Calculations with LDA, run in VASP, supply the band gap, minimum optical phonon frequency and mean nearest-neighbour distance of the 10 crystals of space group P-6m2 in the table.

```
crystal     band gap (eV)  min. optical phonon at Γ (cm⁻¹)  mean nearest-neighbour distance (Å)
GaAlN2              2.073                           -280.6                               1.8975
ScAlN2              1.578                            -52.2                               2.0180
Mg2IBr3             1.503                             25.3                               2.5894
RbZnCO3F            1.081                           -391.9                               1.7039
WTeSe               0.764                             25.5                               2.6132
MoSeS               0.696                             32.5                               2.4450
YAlN2               0.541                           -358.0                               2.1368
Lu2ScGaSe6          0.000                           -126.4                               2.5961
AlBP2               0.000                           -270.3                               2.0862
Zn2IBr3             0.000                            -42.0                               2.5287
```

RbZnCO3F has the lowest minimum optical phonon frequency of the set and MoSeS the highest, with -391.9 cm⁻¹ and 32.5 cm⁻¹. The mean nearest-neighbour distance and the minimum optical phonon frequency mostly rise together in this table. Lu2ScGaSe6 and MoSeS run against this trend: Lu2ScGaSe6 has the larger mean nearest-neighbour distance (2.5961 Å against 2.4450 Å), yet its minimum optical phonon frequency is lower, -126.4 cm⁻¹ against 32.5 cm⁻¹. A mean minimum optical phonon frequency of -22.8 cm⁻¹ characterizes the 3 crystals that contain selenium, while the remaining crystals average -195.7 cm⁻¹.

We report imaginary phonon frequencies with a minus sign. A negative entry thus signals that the structure, as given, is not stable.